The workflow computed lattice parameter a, formation energy and density for 17 crystals with the cubic Laves structure. It used PET-OMAD-S as the method and UPET as the program. The results are collected in the following table. Unlike the other values, the mean atomic mass requires no calculation. The formula determines it.

<table>
<tr><th>crystal</th><th>a (Å)</th><th>formation energy (eV/atom)</th><th>density (g/cm³)</th><th>mean atomic mass (u)</th></tr>
<tr><td>ScGa2</td><td>7.4161</td><td>-0.5533</td><td>6.006</td><td>61.5</td></tr>
<tr><td>ScAl2</td><td>7.5261</td><td>-0.4877</td><td>3.083</td><td>33.0</td></tr>
<tr><td>KBi2</td><td>9.4404</td><td>-0.3258</td><td>7.217</td><td>152.4</td></tr>
<tr><td>RbSb2</td><td>9.1277</td><td>-0.3110</td><td>5.747</td><td>109.7</td></tr>
<tr><td>LaAg2</td><td>8.1074</td><td>-0.2676</td><td>8.841</td><td>118.2</td></tr>
<tr><td>NaHg2</td><td>8.4407</td><td>-0.2093</td><td>9.370</td><td>141.4</td></tr>
<tr><td>CdPt2</td><td>7.4388</td><td>-0.1691</td><td>16.219</td><td>167.5</td></tr>
<tr><td>ZrW2</td><td>7.5819</td><td>-0.1338</td><td>13.987</td><td>153.0</td></tr>
<tr><td>SrMg2</td><td>9.0176</td><td>-0.1034</td><td>2.468</td><td>45.4</td></tr>
<tr><td>TaRu2</td><td>7.1245</td><td>-0.0688</td><td>14.072</td><td>127.7</td></tr>
<tr><td>NaAg2</td><td>7.8502</td><td>-0.0453</td><td>6.555</td><td>79.6</td></tr>
<tr><td>V2W</td><td>6.9104</td><td>-0.0364</td><td>11.502</td><td>95.2</td></tr>
<tr><td>V2Mo</td><td>6.9149</td><td>0.0002</td><td>7.948</td><td>65.9</td></tr>
<tr><td>NaZn2</td><td>7.5374</td><td>0.0028</td><td>4.770</td><td>51.2</td></tr>
<tr><td>MgAl2</td><td>7.6368</td><td>0.0137</td><td>2.334</td><td>26.1</td></tr>
<tr><td>ZrV2</td><td>7.2534</td><td>0.0456</td><td>6.722</td><td>64.4</td></tr>
<tr><td>LaSc2</td><td>8.8906</td><td>0.3032</td><td>4.325</td><td>76.3</td></tr>
</table>

The density is highest for CdPt2 (16.219 g/cm³) and lowest for MgAl2 (2.334 g/cm³). Sorting by density gives a rough picture of the mean atomic mass. Crystals with a higher density mostly also have a higher mean atomic mass.

Compare V2W with KBi2. The density is 11.502 g/cm³ for V2W and 7.217 g/cm³ for KBi2, so it is higher for V2W. The mean atomic mass is 95.2 u for V2W and 152.4 u for KBi2, which is lower for V2W. More room per atom explains why KBi2 is less dense than V2W. The volume per atom is 35.1 Å³ for KBi2 and 13.7 Å³ for V2W. This outweighs the heavier atoms of KBi2. The 3 crystals that contain scandium have a mean density of 4.471 g/cm³. The other crystals have a mean density of 8.411 g/cm³.